A comparison of densities of states near the Fermi level across crystals that contain phosphorus

The following table lists 13 crystals that contain phosphorus together with their densities of states near the Fermi level, values that were obtained from PBEsol calculations carried out in VASP. Whereas the other quantities were calculated, the mean atomic mass is obtained directly from the formula of each crystal.

| crystal | mean atomic mass (u) | DOS within 0.2 eV of the Fermi level (states/eV per atom) |
|---|---|---|
| AlGa4P2N3 (R3m) | 40.98 | 0.05 |
| AlGaPN (Pm) | 35.42 | 0.08 |
| BeGeAsP (R3m) | 46.88 | 0.08 |
| InB4P5 (Cm) | 31.29 | 0.09 |
| GaSbPN (Pm) | 59.12 | 0.12 |
| Ba2Hf2P3Br3 (P-6m2) | 96.43 | 0.25 |
| Al3SbPN (P3m1) | 41.28 | 0.27 |
| NaAg4P2 (R-3m) | 73.77 | 0.28 |
| Ag6AsP (P4/mmm) | 94.14 | 0.32 |
| Ta2BP (R-3m) | 100.92 | 0.37 |
| Li2PbAsP (P4mm) | 65.40 | 0.40 |
| IrPbAsP (P3m1) | 126.33 | 0.47 |
| Fe2PI (R-3m) | 67.39 | 0.96 |

- In most cases, a crystal whose mean atomic mass is higher than that of another also has the higher density of states near the Fermi level of the two, though some pairs depart from this pattern.
- An exception can be seen in Ba2Hf2P3Br3 compared with Li2PbAsP, since Ba2Hf2P3Br3 has a higher mean atomic mass (96.43 u as opposed to 65.40 u) but a lower density of states near the Fermi level (0.25 states/eV per atom as opposed to 0.40 states/eV per atom).
- The highest density of states near the Fermi level in the table is found for Fe2PI, namely 0.96 states/eV per atom, and the lowest for AlGa4P2N3, namely 0.05 states/eV per atom.